## Computed distance to the site's neighbours, maximum gap near the Fermi level and change in volume per atom for point defects in crystals that contain phosphorus

Here we have 9 point defects in crystals that contain phosphorus. For each one, the distance to the site's neighbours, maximum gap near the Fermi level and change in volume per atom were calculated with PBEsol in VASP 6.6.1.

```json
[
  {"crystal": "AlInAsP", "crystal structure": "P3m1", "defect": "Pb-doped, cell of 36 atoms", "mean distance to neighbours (Å)": 2.745, "max. gap near the Fermi level (eV)": 0.35, "change in volume (%)": 2.268},
  {"crystal": "Al2AsP", "crystal structure": "R3m", "defect": "Ge-doped, +4.5% biaxial strain in the (0001) plane, cell of 28 atoms", "mean distance to neighbours (Å)": 2.533, "max. gap near the Fermi level (eV)": 0.59, "change in volume (%)": -0.377},
  {"crystal": "AlGa3P4", "crystal structure": "P-42m", "defect": "C-doped, +2.4% biaxial strain in the (001) plane, cell of 32 atoms", "mean distance to neighbours (Å)": 2.028, "max. gap near the Fermi level (eV)": 0.96, "change in volume (%)": -2.275},
  {"crystal": "Mg3AsP", "crystal structure": "Pmm2", "defect": "Al-doped, cell of 30 atoms", "mean distance to neighbours (Å)": 2.493, "max. gap near the Fermi level (eV)": 1.09, "change in volume (%)": -0.893},
  {"crystal": "Al2Ga4As3P3", "crystal structure": "P3m1", "defect": "Si-doped, cell of 36 atoms", "mean distance to neighbours (Å)": 2.402, "max. gap near the Fermi level (eV)": 0.86, "change in volume (%)": 0.423},
  {"crystal": "Al2GaAsP2", "crystal structure": "Imm2", "defect": "Mg-doped, cell of 30 atoms", "mean distance to neighbours (Å)": 2.525, "max. gap near the Fermi level (eV)": 1.19, "change in volume (%)": 0.979},
  {"crystal": "Ga2In2AsP3", "crystal structure": "Pm", "defect": "12.5% Cd", "mean distance to neighbours (Å)": 2.540, "max. gap near the Fermi level (eV)": 0.53, "change in volume (%)": 1.086},
  {"crystal": "Ga3InP4", "crystal structure": "R3m", "defect": "6.25% S", "mean distance to neighbours (Å)": 2.464, "max. gap near the Fermi level (eV)": 0.54, "change in volume (%)": 0.510},
  {"crystal": "Ga5InAs3P3", "crystal structure": "Pm", "defect": "Sn-doped, cell of 24 atoms", "mean distance to neighbours (Å)": 2.573, "max. gap near the Fermi level (eV)": 0.21, "change in volume (%)": 3.072}
]
```

In the table, Mg-doped Al2GaAsP2 has the largest maximum gap near the Fermi level. That value is 1.19 eV. At the other end sits Sn-doped Ga5InAs3P3, with 0.21 eV. Now compare the change in volume per atom with the maximum gap near the Fermi level. Crystals whose change in volume per atom is larger mostly have a smaller maximum gap near the Fermi level. This is a tendency, not a strict rule. Mg-doped Al2GaAsP2 and Ge-doped Al2AsP break the pattern. The change in volume per atom of Mg-doped Al2GaAsP2 is larger: 0.979 % against -0.377 %. But its maximum gap near the Fermi level is larger: 1.19 eV against 0.59 eV. 4 of the crystals contain indium. Their average maximum gap near the Fermi level comes to 0.41 eV. The other crystals average 0.94 eV.